Calculations with PBEsol in VASP were carried out for 9 films with (110) faces, and the resulting mean nearest-neighbour distance and surface energy are tabulated below.

| crystal | crystal structure | film | mean nearest-neighbour distance (Å) | surface energy (J/m²) |
|---|---|---|---|---|
| Mg2Sn(110) | antifluorite | 7.1 Å | 2.8912 | 0.718 |
| LaTe(110) | rock salt | 13.6 Å | 3.1438 | 0.794 |
| CdAg(110) | CsCl type | 14.1 Å | 2.8820 | 0.853 |
| Al7Co(110) | P2/m | 12.1 Å | 2.5669 | 0.905 |
| LaSb(110) | rock salt | 11.4 Å | 3.1790 | 1.058 |
| MnNiSb(110) | half-Heusler | 4.1 Å | 2.4016 | 1.416 |
| WSiGe(110) | I4mm | 6.9 Å | 2.5414 | 2.203 |
| TaNb3(110) | Fm-3m | 6.9 Å | 2.7836 | 2.404 |
| HfC(110) | rock salt | 6.5 Å | 2.1583 | 3.816 |

A tendency is seen for the mean nearest-neighbour distance to be smaller in crystals whose surface energy is higher. LaSb(110) does not follow this tendency. Compared with Mg2Sn(110), it has the higher surface energy (1.058 J/m² against 0.718 J/m²), but the larger mean nearest-neighbour distance (3.1790 Å against 2.8912 Å). In addition, TaNb3(110) deviates from the tendency when compared with MnNiSb(110). Its surface energy is higher (2.404 J/m² compared with 1.416 J/m²), whereas its mean nearest-neighbour distance is larger than that of MnNiSb(110) (2.7836 Å compared with 2.4016 Å).